Mean nearest-neighbour distance and density of crystals that contain hafnium

I calculated the mean nearest-neighbour distance and density of 8 crystals that contain hafnium with HSE03, using the unnamed code, and collect the results in the table below. The mean atomic mass follows from the formula and does not depend on the calculations.

| crystal | mean atomic mass (u) | mean nearest-neighbour distance (Å) | density (g/cm³) |
|---|---|---|---|
| ZrHf3C4 (Cmmm) | 84 | 2.324 | 11.11 |
| Zr3HfCN3 (Pm-3m) | 63 | 2.293 | 8.72 |
| HfNb3CN3 (Pm-3m) | 64 | 2.219 | 9.72 |
| HfTa3CN3 (Pm-3m) | 97 | 2.217 | 14.78 |
| HfTi3CN3 (Pm-3m) | 47 | 2.163 | 7.71 |
| HfW2N (Cmmm) | 140 | 2.144 | 15.98 |
| HfMo2N (Cmmm) | 96 | 2.135 | 11.08 |
| HfTi2N (Cmmm) | 72 | 2.103 | 8.10 |

The mean atomic mass and the density broadly go together in this table. A higher mean atomic mass usually comes with a higher density. This does not hold for HfMo2N and ZrHf3C4. Although HfMo2N has the higher mean atomic mass (96 u against 84 u), its density (11.08 g/cm³) is lower than that of ZrHf3C4 (11.11 g/cm³). With mean atomic masses of 97 u and 96 u, HfTa3CN3 and HfMo2N are almost alike in this respect. Their densities, however, are distinctly different: 14.78 g/cm³ and 11.08 g/cm³. Of the crystals in the table, HfW2N has the highest density, 15.98 g/cm³, and HfTi3CN3 has the lowest, 7.71 g/cm³.